### Films with (110) faces: minimum direct gap and electron affinity

The table lists the minimum direct gap and electron affinity of 10 films with (110) faces, calculated with HSEsol in VASP. The structures used in these calculations had previously been relaxed with PBEsol.

```
crystal       crystal structure                    film  minimum direct gap (eV)  electron affinity (eV)
NaI(110)              rock salt                  11.3 Å                     4.15                   2.145
SrTe(110)             rock salt                   9.4 Å                     2.58                   2.378
CsKSe(110)         half-Heusler                  14.2 Å                     2.52                   1.524
GaB2As3(110)             Cmc2_1                  16.1 Å                     1.88                   3.794
In3As2P(110)             C222_1                   5.7 Å                     1.70                   3.440
ScInN2(110)                   –  9 Å, Sc at the surface                     1.56                   3.437
MgSiAs2(110)              I-42d                   8.4 Å                     1.51                   4.184
In2SbAs(110)                  –  9 Å, Sb at the surface                     1.26                   3.664
ZnSnSb2(110)              I-42d                   8.9 Å                     1.06                   4.402
HgTe(110)           zinc blende                  11.5 Å                     0.95                   4.346
```

Crystals with a larger electron affinity tend to have a smaller minimum direct gap, although not without exception. Although the electron affinity of GaB2As3(110) (3.794 eV) is larger than that of ScInN2(110) (3.437 eV), the minimum direct gap of GaB2As3(110) (1.88 eV) is larger than that of ScInN2(110) (1.56 eV). The largest minimum direct gap in the table is found for NaI(110), with 4.15 eV. The smallest minimum direct gap is that of HgTe(110), with 0.95 eV.